Calculated minimum direct gaps of crystals that contain gallium

The minimum direct gaps of the 9 crystals that contain gallium in the following table are calculated values, obtained with HSE06 as implemented in PySCF. The calculations start from structures that had already been relaxed with PBE. The mean atomic mass needs no calculation of the crystal and is obtained from the formula alone.

| crystal | structure | mean atomic mass (u) | minimum direct gap (eV) |
|---|---|---|---|
| GaIn2P3 | P3m1 | 65.4 | 1.07 |
| Ga3As2P | P3m1 | 65.0 | 1.19 |
| Ga2BAs3 | P3m1 | 62.5 | 0.47 |
| Ga2AsP | P-4m2 | 61.3 | 1.50 |
| AlGaInP3 | P3m1 | 50.7 | 1.70 |
| GaInCu2O4 | P-3m1 | 47.0 | 2.39 |
| ScGaCu2O4 | P-3m1 | 38.2 | 2.96 |
| AlGaCu2O4 | P-3m1 | 36.0 | 3.71 |
| LiGaC | P6_3/mmc | 29.6 | 2.21 |

Among the entries, AlGaCu2O4 has the largest minimum direct gap at 3.71 eV, while Ga2BAs3 has the smallest, at 0.47 eV. In general, a higher mean atomic mass goes along with a smaller minimum direct gap in this set. This is not without exceptions. ScGaCu2O4, whose mean atomic mass of 38.2 u is higher than that of LiGaC (29.6 u), has a minimum direct gap of 2.96 eV, which is larger than the 2.21 eV of LiGaC. Among the 3 crystals that contain oxygen, the minimum direct gap averages 3.02 eV, whereas the others give a mean of 1.36 eV.